Here we turn to 8 point defects in crystals that contain gallium. Their defect formation energy, maximum shift of a host atom and outward shift of the neighbours, as listed in the table, come from calculations with PET-OMAD-S performed in UPET.

```json
[
  {"crystal": "AlGaInSb2P", "crystal structure": "C222_1", "defect": "Sb-on-P antisite, cell of 24 atoms", "defect formation energy (eV)": 0.503, "max. shift of a host atom (Å)": 0.2, "mean outward shift of neighbours (Å)": 0.190},
  {"crystal": "AlGaSbP", "crystal structure": "R3m", "defect": "Sb-on-Al antisite, cell of 28 atoms", "defect formation energy (eV)": 1.515, "max. shift of a host atom (Å)": 0.2, "mean outward shift of neighbours (Å)": 0.182},
  {"crystal": "YTi2Ga4", "crystal structure": "I4/mmm", "defect": "Ti-on-Ga antisite, cell of 28 atoms", "defect formation energy (eV)": 1.075, "max. shift of a host atom (Å)": 0.1, "mean outward shift of neighbours (Å)": -0.012},
  {"crystal": "AlGaMo6", "crystal structure": "Pm-3", "defect": "Ga vacancy, cell of 31 atoms", "defect formation energy (eV)": 3.926, "max. shift of a host atom (Å)": 0.0, "mean outward shift of neighbours (Å)": -0.035},
  {"crystal": "Ga3InAsP3", "crystal structure": "P3m1", "defect": "P-on-As antisite, cell of 32 atoms", "defect formation energy (eV)": -0.152, "max. shift of a host atom (Å)": 0.1, "mean outward shift of neighbours (Å)": -0.061},
  {"crystal": "Ga6As3P2N", "crystal structure": "Cm", "defect": "P-on-As antisite (site 1 of 3), cell of 36 atoms", "defect formation energy (eV)": -0.260, "max. shift of a host atom (Å)": 0.1, "mean outward shift of neighbours (Å)": -0.067},
  {"crystal": "Al2Ga4P5N", "crystal structure": "C2", "defect": "Ga vacancy (next to 4 P), cell of 35 atoms", "defect formation energy (eV)": 3.975, "max. shift of a host atom (Å)": 0.6, "mean outward shift of neighbours (Å)": -0.289},
  {"crystal": "K2Ga3", "crystal structure": "I4/mmm", "defect": "Ga vacancy (5-fold site), cell of 29 atoms", "defect formation energy (eV)": 0.669, "max. shift of a host atom (Å)": 2.2, "mean outward shift of neighbours (Å)": -0.470}
]
```

No crystal in the table exceeds the Ga vacancy in Al2Ga4P5N in defect formation energy (3.975 eV), and none falls below the P-on-As antisite in Ga6As3P2N (-0.260 eV). Ordering the crystals by maximum shift of a host atom does not bring any clear order into their values of defect formation energy. The 4 crystals that contain aluminium have a mean defect formation energy of 2.480 eV, compared with 0.333 eV for the rest.

The defects are neutral, and their energies refer to atoms exchanged with the pure elements.